**Surface energy, mean nearest-neighbour distance and work function of films with (110) faces**

The table lists the surface energy, mean nearest-neighbour distance and work function of 12 films with (110) faces, as calculated with PBEsol in VASP.

\begin{tabular}{lrrrrr}
\hline
crystal & crystal structure & film & surface energy (J/m²) & mean nearest-neighbour distance (Å) & work function (eV) \\
\hline
NaBi(110) & P4/mmm & 9.6 Å & 0.324 & 3.25 & 3.145 \\
InPd(110) & CsCl type & 6.9 Å & 0.947 & 2.76 & 4.509 \\
GeSnSb2(110) & I-42d & 5.7 Å & 0.264 & 2.73 & 4.377 \\
ZnIrRuSn(110) & P4mm & 4.4 Å & 1.564 & 2.60 & 4.642 \\
Ni2AuSn(110) & Heusler & 4.3 Å & 1.268 & 2.58 & 4.759 \\
NiRuGe2(110) & P4/mmm & 4.3 Å & 1.051 & 2.50 & 4.869 \\
Li2GaIr(110) & F-43m & 6.3 Å & 1.208 & 2.49 & 3.797 \\
Fe2NiPt(110) & Pmmm & 4.2 Å & 2.193 & 2.44 & 5.057 \\
Fe2CoPd(110) & P4/mmm & 7.6 Å & 2.367 & 2.42 & 4.779 \\
BeCo2Si(110) & Heusler & 3.8 Å & 2.789 & 2.25 & 5.020 \\
TiTaC2(110) & P4/mmm & 6.6 Å & 1.766 & 2.13 & 3.731 \\
CaB6(110) & Pm-3m & 11.7 Å & 3.114 & 1.84 & 5.097 \\
\hline
\end{tabular}

- A surface energy of 3.114 J/m² is calculated for CaB6(110), the highest value in the table. The lowest, 0.264 J/m², belongs to GeSnSb2(110).
- Crystals with a higher surface energy tend to have a smaller mean nearest-neighbour distance.
- This does not hold for ZnIrRuSn(110) and NiRuGe2(110). The surface energy of ZnIrRuSn(110) is higher, 1.564 J/m² against 1.051 J/m², while its mean nearest-neighbour distance is larger, 2.60 Å against 2.50 Å.
- Fe2CoPd(110) and TiTaC2(110) also run counter to the tendency, since for Fe2CoPd(110) a higher surface energy (2.367 J/m² vs. 1.766 J/m² for TiTaC2(110)) is accompanied by a larger mean nearest-neighbour distance (2.42 Å vs. 2.13 Å for TiTaC2(110)).